## Table of volume per atom and net spin moment per atom for crystals of three elements

We calculated the volume per atom and net spin moment per atom of 11 crystals of three elements with PBE+U, using VASP. The results are listed below. The mean atomic mass is not a calculated result. It follows directly from the formula.

<table>
<tr><th>crystal</th><th>volume per atom (Å³)</th><th>net moment per atom (μB)</th><th>mean atomic mass (u)</th></tr>
<tr><td>Ta2CoO6 (P4_2/mnm)</td><td>11.77</td><td>0.3</td><td>57.4</td></tr>
<tr><td>SrFe2F8 (I422)</td><td>14.89</td><td>0.0</td><td>31.9</td></tr>
<tr><td>GdY4Zn5 (P4/mmm)</td><td>23.06</td><td>0.0</td><td>84.0</td></tr>
<tr><td>Ta4Mn3O13 (Cm)</td><td>14.75</td><td>0.2</td><td>54.8</td></tr>
<tr><td>Fe2Co3O5 (C2/m)</td><td>10.18</td><td>1.7</td><td>36.8</td></tr>
<tr><td>Ni6GeO8 (P6_3mc)</td><td>16.01</td><td>0.0</td><td>36.9</td></tr>
<tr><td>LaCoO3 (P-1)</td><td>12.01</td><td>0.0</td><td>49.2</td></tr>
<tr><td>Ca4Co3F14 (P-62m)</td><td>12.39</td><td>0.1</td><td>28.7</td></tr>
<tr><td>GdNb2Fe10 (Immm)</td><td>13.81</td><td>0.9</td><td>69.3</td></tr>
<tr><td>NiBi2O4 (P4_2/mbc)</td><td>16.51</td><td>0.0</td><td>77.2</td></tr>
<tr><td>KCr4O8 (I4/m)</td><td>11.41</td><td>0.7</td><td>28.9</td></tr>
</table>

Crystals with a larger net spin moment per atom mostly have a smaller volume per atom. The tendency does not hold for Ta4Mn3O13 and LaCoO3. Although Ta4Mn3O13 has a larger net spin moment per atom (0.2 μB against 0.0 μB), its volume per atom of 14.75 Å³ is larger than the 12.01 Å³ of LaCoO3. Also compare GdNb2Fe10 with Ta2CoO6. Although the net spin moment per atom of GdNb2Fe10 is larger (0.9 μB versus 0.3 μB), its volume per atom is larger (13.81 Å³ versus 11.77 Å³). For the 3 entries that contain iron, the mean net spin moment per atom comes to 0.9 μB. The other entries average 0.2 μB.